This table shows the formation energy, volume per atom and density of 11 crystals of space group R-3m. None of the values is measured: all were calculated in GPAW 26.7.0 with LDA.

| crystal | formation energy (eV/atom) | volume per atom (Å³) | density (g/cm³) |
|---|---|---|---|
| HgPbS2 | -0.39 | 22.2 | 8.8 |
| ZnAg | -0.04 | 14.7 | 9.8 |
| CsLaS2 | -2.01 | 30.6 | 4.6 |
| Sn2TeSe | -0.35 | 27.7 | 6.7 |
| RbLaS2 | -2.01 | 28.7 | 4.2 |
| WMo | 0.40 | 15.6 | 14.9 |
| Hf2PC | -1.16 | 14.5 | 11.5 |
| Al2AsP | -0.32 | 16.7 | 4.0 |
| ReW3 | 0.06 | 15.1 | 20.3 |
| KLaS2 | -2.02 | 27.1 | 3.7 |
| TaCrC2 | -0.24 | 9.4 | 11.3 |

Of all the crystals listed, WMo has the highest formation energy, at 0.40 eV/atom. The lowest formation energy belongs to KLaS2, at -2.02 eV/atom. Crystals with a higher formation energy tend to have a higher density as well. Al2AsP and Hf2PC are one example that goes against this tendency. Al2AsP has the higher formation energy (-0.32 eV/atom against -1.16 eV/atom), but its density is lower: 4.0 g/cm³ against 11.5 g/cm³. On average, the formation energy is -2.01 eV/atom for the 3 crystals that contain lanthanum and -0.26 eV/atom for the rest. Measured volumes are usually slightly larger than those from LDA, and measured densities correspondingly slightly lower.